For 9 crystals of space group P-1 that contain silicon, we calculated the volume per atom, density and lattice parameter b with SevenNet-0, using SevenNet. The results are collected in the table that follows. The mean atomic mass was not computed in the calculations but derived from the formula.

```
crystal     volume per atom (Å³)  density (g/cm³)  b (Å)  mean atomic mass (u)
Hf2SiGeO8                   10.7             7.60   5.43                    49
SiGe2SnO8                   10.0             5.84   5.36                    35
Na4SiO4                     13.2             2.56   5.64                    20
HfSiGePbO8                  11.1             7.65   5.57                    51
ZrTi2SiO8                   10.6             4.47   5.46                    29
Si2GeSnO8                    9.5             5.48   5.26                    31
PdPt3Si4                    15.3            10.89   6.70                   100
Ba2Si3Ge                    27.1             4.41   6.70                    72
HfSi2GeO8                    9.5             6.33   5.26                    36
```

There is a general tendency in the table for a larger lattice parameter b to go along with a larger volume per atom. The tendency does not hold everywhere. Compared with Hf2SiGeO8, ZrTi2SiO8 has a larger lattice parameter b (5.46 Å against 5.43 Å) but a smaller volume per atom (10.6 Å³ against 10.7 Å³).